**Crystals that contain gallium: calculated density of states near the Fermi level, density and volume per atom**

The table below lists the density of states near the Fermi level, density and volume per atom of 10 crystals that contain gallium, all calculated with LDA in CP2K.

```json
[
  {"crystal": "GaCdCu (Pmmm)", "DOS within 0.2 eV of the Fermi level (states/eV per atom)": 0.3, "density (g/cm³)": 7.9, "volume per atom (Å³)": 17.28},
  {"crystal": "Ga2SbN (P-4m2)", "DOS within 0.2 eV of the Fermi level (states/eV per atom)": 0.4, "density (g/cm³)": 6.3, "volume per atom (Å³)": 18.08},
  {"crystal": "GaSbN2 (P-4m2)", "DOS within 0.2 eV of the Fermi level (states/eV per atom)": 0.4, "density (g/cm³)": 6.3, "volume per atom (Å³)": 14.46},
  {"crystal": "TiGa (P4/nmm)", "DOS within 0.2 eV of the Fermi level (states/eV per atom)": 0.9, "density (g/cm³)": 6.3, "volume per atom (Å³)": 15.53},
  {"crystal": "GaInAsN (P3m1)", "DOS within 0.2 eV of the Fermi level (states/eV per atom)": 0.3, "density (g/cm³)": 6.2, "volume per atom (Å³)": 18.29},
  {"crystal": "Ga3InSb2As2 (P3m1)", "DOS within 0.2 eV of the Fermi level (states/eV per atom)": 0.0, "density (g/cm³)": 5.6, "volume per atom (Å³)": 26.36},
  {"crystal": "Ga2TeSe (Cm)", "DOS within 0.2 eV of the Fermi level (states/eV per atom)": 0.0, "density (g/cm³)": 5.4, "volume per atom (Å³)": 26.48},
  {"crystal": "Ga3SbAs4 (P3m1)", "DOS within 0.2 eV of the Fermi level (states/eV per atom)": 0.3, "density (g/cm³)": 5.3, "volume per atom (Å³)": 24.55},
  {"crystal": "Ga2SbAs3 (P3m1)", "DOS within 0.2 eV of the Fermi level (states/eV per atom)": 0.3, "density (g/cm³)": 5.3, "volume per atom (Å³)": 25.42},
  {"crystal": "GaIn2Se2S2 (P3m1)", "DOS within 0.2 eV of the Fermi level (states/eV per atom)": 0.4, "density (g/cm³)": 5.0, "volume per atom (Å³)": 24.62}
]
```

If we order the crystals by volume per atom, the density mostly decreases along the list, so a larger volume per atom tends to come with a lower density. One exception is Ga2TeSe compared with GaIn2Se2S2. Its volume per atom of 26.48 Å³ exceeds the 24.62 Å³ of GaIn2Se2S2, while its density of 5.4 g/cm³ is higher than the 5.0 g/cm³ of GaIn2Se2S2. Comparing mean atomic masses settles the question. For Ga2TeSe it is 86.5 u, for GaIn2Se2S2 it is 74.5 u. Density is this mass divided by the volume per atom, so although Ga2TeSe has the larger volume per atom, its heavier atoms make it the denser of the two.